We compute the maximum atomic spin moment and maximum gap near the Fermi level of 12 point defects in crystals that contain oxygen with PBE, using VASP, and collect the results in the table below.

| crystal | crystal structure | defect | max. spin moment of an atom (μB) | max. gap near the Fermi level (eV) |
|---|---|---|---|---|
| InCuO2 | P6_3/mmc | Cu vacancy, cell of 31 atoms | 0.13 | 0.50 |
| HfSn3O8 | C2/m | 4.17% N | 0.59 | 1.06 |
| BaTiO3 | R3m | 4.76% N | 0.48 | 1.12 |
| CeO2 | fluorite | Ce vacancy, cell of 23 atoms | 0.36 | 1.52 |
| Na2PtO2 | Immm | Na-on-Pt antisite, −1.2% biaxial strain in the (001) plane, cell of 35 atoms | 0.19 | 1.66 |
| PbBiSbO6 | P312 | Sb interstitial, cell of 28 atoms | 0.05 | 1.81 |
| LaYNb2O8 | C2 | Nb interstitial, cell of 25 atoms | 0.34 | 2.31 |
| HfTiO4 | Pmma | Hf vacancy, cell of 23 atoms | 0.39 | 2.51 |
| SnO2 | – | 8.33% In, sheet | 0.11 | 2.55 |
| RbLuO2 | R-3m | H interstitial, cell of 29 atoms | 0.06 | 2.89 |
| Mg2SiO4 | spinel | Ag-doped, cell of 56 atoms | 0.38 | 3.23 |
| HfO2 | P4_2/nmc | Hf vacancy, cell of 23 atoms | 0.57 | 3.49 |

The table spans maximum atomic spin moment values between 0.05 μB, for the Sb interstitial in PbBiSbO6, and 0.59 μB, for HfSn3O8 with 4.17% N. No systematic connection between maximum atomic spin moment and maximum gap near the Fermi level appears in these data. We split the table into the 3 crystals that contain hafnium and the others. Their mean maximum atomic spin moment is 0.52 μB and 0.23 μB, respectively.